## Computed bulk modulus and Young's modulus across crystals that contain nickel

I run MACE-MPA-0 calculations in MACE 0.3.16 for 10 crystals that contain nickel, and the table shows the resulting bulk modulus and Young's modulus.

\begin{tabular}{lrrr}
\hline
crystal & structure & bulk modulus (GPa) & Young's modulus (GPa) \\
\hline
Ni3Pd4 & R-3m & 170 & 171 \\
Fe3Co2Ni2W & Cmm2 & 188 & 219 \\
Ni3Pt5 & Cmm2 & 230 & 189 \\
NiAuPdSn & P3m1 & 90 & 44 \\
Nb2Co2NiPtSi4 & C222 & 233 & 229 \\
TiCo2Ni & P4/mmm & 215 & 292 \\
Ni2AuSn & Pm-3m & 144 & 86 \\
Ni4CuAuSn2 & R-3m & 154 & 75 \\
Co3Ni3N2 & P312 & 190 & 177 \\
HfNiSi2 & Pmn2\_1 & 154 & 173 \\
\hline
\end{tabular}

NiAuPdSn has the lowest Young's modulus, 44 GPa, and TiCo2Ni the highest, 292 GPa. I see a tendency for the bulk modulus to be higher in crystals whose Young's modulus is higher. Compare Fe3Co2Ni2W with Ni3Pt5. The Young's modulus is 219 GPa for Fe3Co2Ni2W and 189 GPa for Ni3Pt5. The bulk modulus is 188 GPa and 230 GPa. So Fe3Co2Ni2W has the higher Young's modulus and yet the lower bulk modulus. The crystals that contain tin (3 of them) have a mean Young's modulus of 68 GPa, the others one of 207 GPa. Whether all of these crystals can be made is not something these calculations show, and some exist only on paper.